The mean nearest-neighbour distance and surface energy of films that contain copper

This table brings together 12 films that contain copper and their mean nearest-neighbour distance and surface energy. The numbers come from MACE-MPA-0 calculations run in MACE 0.3.16.

```
crystal         crystal structure    film  mean nearest-neighbour distance (Å)  surface energy (J/m²)
InCuO2(11-20)                R-3m   8.3 Å                               1.9262                   0.84
Sr2Cu3O5(100)                Cmmm   7.8 Å                               2.0136                   0.75
Al3Ni2Cu2(001)               C2/m  11.7 Å                               2.4305                   1.76
Al2Cu(101)                 I4/mcm   3.7 Å                               2.4798                   1.02
Co2Cu3(001)                  Immm  18.9 Å                               2.4812                   2.85
ZnCu(10-10)                  R-3m   4.5 Å                               2.4907                   0.95
CoCu4(100)                   C2/m   3.7 Å                               2.4997                   1.63
NiCu4(001)                   C2/m  16.3 Å                               2.5094                   1.51
Cu3Pd(311)             Cu3Au type   5.5 Å                               2.5435                   1.54
Cu5Pt(010)                   Cmmm  10.8 Å                               2.5891                   1.46
Cu3Au(111)             Cu3Au type   8.7 Å                               2.6215                   0.99
Al7Cu(110)                   Pmmm   6.8 Å                               2.7393                   0.73
```

For these crystals, the surface energy and the mean nearest-neighbour distance appear to vary independently of each other. No crystal here goes above the mean nearest-neighbour distance of Al7Cu(110), which is 2.7393 Å, or below that of InCuO2(11-20), which is 1.9262 Å.